The table gives the density, mean nearest-neighbour distance, minimum direct gap and formation energy calculated for 10 crystals of three elements. The calculations were performed with SIESTA 5.4.2 at the LDA level.

| crystal | structure | density (g/cm³) | mean nearest-neighbour distance (Å) | minimum direct gap (eV) | formation energy (eV/atom) |
|---|---|---|---|---|---|
| Pb4Te3Se | R-3m | 8.46 | 3.147 | 0.57 | -0.438 |
| Na6BiSb | P-6m2 | 3.46 | 3.065 | 0.15 | -0.458 |
| In3AsP2 | Imm2 | 5.15 | 2.546 | 0.35 | -0.204 |
| Mo4Se5S3 | P3m1 | 6.54 | 2.471 | 1.06 | -0.912 |
| Al4GaP5 | Imm2 | 2.74 | 2.355 | 1.45 | -0.568 |
| ScGaN2 | P-3m1 | 5.87 | 2.154 | 0.87 | -1.559 |
| GeSnO2 | P4/nmm | 6.12 | 2.150 | 1.85 | -1.429 |
| ScInO3 | R32 | 5.78 | 2.081 | 3.10 | -2.950 |
| TiSi3C4 | P3m1 | 3.44 | 1.897 | 1.06 | -0.177 |
| SiGeO4 | Ima2 | 2.23 | 1.651 | 4.12 | -2.333 |

A larger minimum direct gap is generally accompanied by a smaller mean nearest-neighbour distance, although the trend is not strict. An exception is found for GeSnO2 and TiSi3C4. The minimum direct gap of GeSnO2 is larger (1.85 eV against 1.06 eV), yet its mean nearest-neighbour distance is larger (2.150 Å against 1.897 Å). Averaged over the 3 crystals that contain oxygen, the minimum direct gap is 3.02 eV. For the rest of the table, the average is 0.79 eV. Among the crystals considered, SiGeO4 has the largest minimum direct gap, at 4.12 eV, while the smallest minimum direct gap, 0.15 eV, is obtained for Na6BiSb.